For each of 13 point defects in crystals that contain tin, the distance to the site's neighbours and change in volume per atom were calculated using LDA as implemented in CP2K 2026.2, and the results are collected in the following table.

| crystal | crystal structure | defect | mean distance to neighbours (Å) | change in volume (%) |
|---|---|---|---|---|
| Si2Ge2SnC | P3m1 | 12.5% B, −2% biaxial strain in the (0001) plane | 1.599 | −1.0 |
| SnO | P4/nmm | 12.5% N, +1.2% biaxial strain in the (001) plane | 2.182 | 0.2 |
| SiSn2C | P-4m2 | Ga-doped, cell of 32 atoms | 2.244 | −1.5 |
| Si4Ge5Sn | I-4m2 | 25% Al | 2.470 | 2.2 |
| Ge7Sn | P3m1 | 3.57% In | 2.543 | 1.4 |
| Si3Ge9Sn4 | P3m1 | 25% In | 2.609 | −0.1 |
| TiSnSeS3 | P3m1 | Br-doped, cell of 24 atoms | 2.657 | 0.4 |
| Ti2Sn2Te3S5 | Pm | 10% Cl | 2.697 | 2.0 |
| TiSnS4 | P-3m1 | 25% Cl | 2.763 | 3.3 |
| ZnSnP2 | I-42d | 10% Te | 2.772 | 2.5 |
| NaSn5 | P-42_1m | 5% Cd | 2.785 | 0.7 |
| CdSnSb2 | I-42d | 12.5% In, +0.75% biaxial strain in the (001) plane | 2.787 | −0.7 |
| SnSb2Te4 | R-3m | 14.3% Ga | 3.023 | −1.0 |

The distance to the site's neighbours ranges from 1.599 Å for Si2Ge2SnC with 12.5% B to 3.023 Å for SnSb2Te4 with 14.3% Ga. The change in volume per atom and the distance to the site's neighbours do not appear to be correlated in any obvious way for these crystals.